Densities of states near the Fermi level for a set of crystals of space group P6_3/mmc

The table covers 11 crystals of space group P6_3/mmc. Their densities of states near the Fermi level were not measured but calculated, using PBE as implemented in Elk 10.4.9. The structures used here had first been relaxed with PBEsol. The column of mean atomic mass was derived from the chemical formula alone and was not calculated.

| crystal | DOS within 0.2 eV of the Fermi level (states/eV per atom) | mean atomic mass (u) |
|---|---|---|
| Ti3Pb | 1.11 | 88 |
| AlSb | 0.60 | 74 |
| Sn2CS | 0.32 | 70 |
| ZrNi3 | 0.26 | 67 |
| Ti3Sn | 1.03 | 66 |
| MoP | 0.42 | 63 |
| NbP | 0.50 | 62 |
| Zr2CS | 0.19 | 57 |
| MoN | 0.38 | 55 |
| AlAs | 0.24 | 51 |
| AlP | 0.15 | 29 |

Where the density of states near the Fermi level was higher, the mean atomic mass was mostly higher too. An example that did not follow was NbP against Sn2CS. The density of states near the Fermi level was 0.50 states/eV per atom for NbP and 0.32 states/eV per atom for Sn2CS, yet the mean atomic mass of NbP (62 u) was lower than that of Sn2CS (70 u). Another exception was found for MoP, which had a higher density of states near the Fermi level than ZrNi3 (0.42 states/eV per atom and 0.26 states/eV per atom) but a mean atomic mass that was lower (63 u and 67 u). The series AlP 0.15 states/eV per atom, AlAs 0.24 states/eV per atom, AlSb 0.60 states/eV per atom differed in only one element, taken from successive rows of one group, and its density of states near the Fermi level increased step by step. Of all entries, Ti3Pb had the highest density of states near the Fermi level, at 1.11 states/eV per atom, and AlP the lowest, at 0.15 states/eV per atom.